# Computed formation energy, mean nearest-neighbour distance and density for a set of crystals of space group Imm2

Listed below are the formation energy, mean nearest-neighbour distance and density of 16 crystals of space group Imm2, as calculated using PBE and the GPAW 26.7.0 code. Unlike the other columns, the mean atomic mass is determined by the formula alone and is not a result of the calculations.

```
crystal	formation energy (eV/atom)	mean atomic mass (u)	mean nearest-neighbour distance (Å)	density (g/cm³)
Cd3TeSe2	-0.57	103.80	2.705	5.5
SiSnC2	0.74	42.70	1.781	4.8
In3SbAs2	-0.20	102.68	2.701	5.4
BaSrCuO3	-1.96	56.08	2.187	5.7
AlGa4As5	-0.37	68.05	2.491	4.7
Al2InSb3	-0.16	89.01	2.714	4.6
TiAl2Ru2W	-0.23	81.30	2.622	9.0
Li3GeC2	0.30	19.58	1.895	2.1
NbW3C4	-0.21	86.56	2.202	13.4
Si3GeSn2	0.13	65.72	2.506	4.2
ZrHf2Ti2N5	-1.67	61.40	2.211	9.2
Ta2AsP	-0.74	116.95	2.562	11.6
TaVP2	-0.87	73.46	2.448	8.3
BaTi2PbO6	-2.67	53.63	2.022	6.7
W3Si5Ge	-0.25	84.95	2.607	10.1
Zn2CdSeS2	-0.72	64.38	2.424	4.6
```

Of all entries, Al2InSb3 shows the largest mean nearest-neighbour distance, 2.714 Å, and SiSnC2 the smallest, 1.781 Å. There is a tendency for the mean nearest-neighbour distance to increase along with the mean atomic mass: crystals with a higher mean atomic mass mostly have a larger mean nearest-neighbour distance. Not all crystals follow this pattern. The mean atomic mass is higher for NbW3C4 (86.56 u) than for Si3GeSn2 (65.72 u), whereas the mean nearest-neighbour distance of NbW3C4 (2.202 Å) is smaller than that of Si3GeSn2 (2.506 Å).